The table lists Poisson's ratio, minimum direct gap, shear modulus and longitudinal speed of sound for 8 crystals that contain selenium. All values were calculated with PBEsol in VASP.

| crystal | Poisson's ratio | minimum direct gap (eV) | shear modulus (GPa) | longitudinal speed of sound (km/s) |
|---|---|---|---|---|
| Mg3Te2Se (Immm) | 0.230 | 0.455 | 36 | 4.6 |
| NaLiY2Se4 (C2/m) | 0.238 | 1.759 | 27 | 4.1 |
| Zn3HgSe4 (P-4m2) | 0.327 | 0.448 | 24 | 3.9 |
| LaLuSe3 (Pnma) | 0.301 | 1.678 | 28 | 3.7 |
| BeCd3TeSe3 (P3m1) | 0.348 | 0.786 | 18 | 3.7 |
| Cd3HgSe2S2 (P3m1) | 0.370 | 0.184 | 16 | 3.6 |
| Zn3PbSe2S2 (Cmm2) | 0.367 | 1.540 | 14 | 3.5 |
| KAuSe (Cmcm) | 0.290 | 2.030 | 7 | 2.0 |

The longitudinal speed of sound is highest for Mg3Te2Se (4.6 km/s). It is lowest for KAuSe (2.0 km/s). Where the shear modulus is higher, the longitudinal speed of sound is usually higher too. Compare LaLuSe3 with Zn3HgSe4. The shear modulus of LaLuSe3 is higher: 28 GPa against 24 GPa. The longitudinal speed of sound of LaLuSe3 is lower: 3.7 km/s against 3.9 km/s.